What follows is a table of electron affinity, ionisation energy and minimum direct gap for 12 films that contain germanium, all of it calculated with PBE in CP2K. The geometries were relaxed beforehand, using LDA.

| crystal | crystal structure | film | electron affinity (eV) | ionisation energy (eV) | minimum direct gap (eV) |
|---|---|---|---|---|---|
| Si3Ge2C(100) | I-4m2 | 3.6 Å | 4.25 | 4.4 | 0.2 |
| Ge3N4(0001) | P6_3/m | 4.6 Å | 5.60 | 6.1 | 0.5 |
| Si2GeSn(100) | Pmma | 8.0 Å, H-capped | 3.83 | 4.4 | 0.6 |
| Si2GeC(11-20) | P3m1 | 3.4 Å | 4.20 | 4.8 | 0.7 |
| Mg4SiGe(101) | P4/mmm | 7.2 Å | 2.71 | 3.4 | 0.7 |
| Si2GeN4(010) | P2_1/m | 4.4 Å | 5.24 | 5.9 | 0.8 |
| Ga2GeTe(11-20) | R3m | 8.3 Å | 4.02 | 4.6 | 0.8 |
| GeSn(10-10) | wurtzite | 7.4 Å, H-capped | 3.67 | 4.6 | 0.9 |
| ZnGeAs2(110) | I-42d | 4.0 Å | 4.33 | 5.4 | 1.1 |
| CsLiGeCl6(111) | – | 11 Å, Li at the surface | 5.77 | 7.7 | 1.9 |
| Cs2GeCl6(111) | – | 11 Å, Cs at the surface | 4.23 | 6.5 | 2.3 |
| MgGeO3(11-20) | R-3 | 9.8 Å | 4.12 | 6.9 | 2.8 |

The electron affinity and the ionisation energy largely move in step: the larger the one, the higher the other, as a rule. The tendency does not hold for ZnGeAs2(110) compared with MgGeO3(11-20). Although the electron affinity of ZnGeAs2(110) is larger (4.33 eV against 4.12 eV), its ionisation energy, 5.4 eV, is lower than the 6.9 eV of MgGeO3(11-20).